Below, the density and formation energy of 11 crystals of space group Amm2 are shown. These values were obtained from PBEsol calculations in VASP. The mean atomic mass is not a result of the calculations. It follows from the formula.

```
crystal	mean atomic mass (u)	density (g/cm³)	formation energy (eV/atom)
Zr3Cu2Pd2Si2	74.42	7.844	-0.773
PdPt3Si2	124.64	14.494	-0.724
ScZr3B2C4	38.83	5.521	-0.691
Ca2GaPb	89.27	5.238	-0.522
WMoSi3Ge	72.78	8.812	-0.411
Ti3Ga2Ni3B	52.22	6.882	-0.393
Zr4In2FeCo2Ni	82.69	8.318	-0.392
TaCo4Ir2W	123.12	16.283	-0.303
AlB3P2N2	18.67	3.050	-0.234
Mn4Cu4As3P	60.81	7.870	-0.061
Au2SiCO	90.01	10.919	0.410
```

The density ranges from 3.050 g/cm³ for AlB3P2N2 to 16.283 g/cm³ for TaCo4Ir2W. The density and the mean atomic mass tend to rise together. A higher density is mostly found with a higher mean atomic mass. Against this tendency, the mean atomic mass of Mn4Cu4As3P (60.81 u) is lower than that of Ca2GaPb (89.27 u), although Mn4Cu4As3P has a higher density (7.870 g/cm³ against 5.238 g/cm³). Heavier atoms are found in Ca2GaPb than in Mn4Cu4As3P. Even so, Ca2GaPb is less dense. Density is the mean atomic mass divided by the volume per atom, and the volume per atom of Ca2GaPb is 28.30 Å³, against 12.83 Å³ for Mn4Cu4As3P. The larger volume is the reason. A mean density of 5.151 g/cm³ is obtained for the 3 crystals that contain boron. The remaining crystals give 9.972 g/cm³.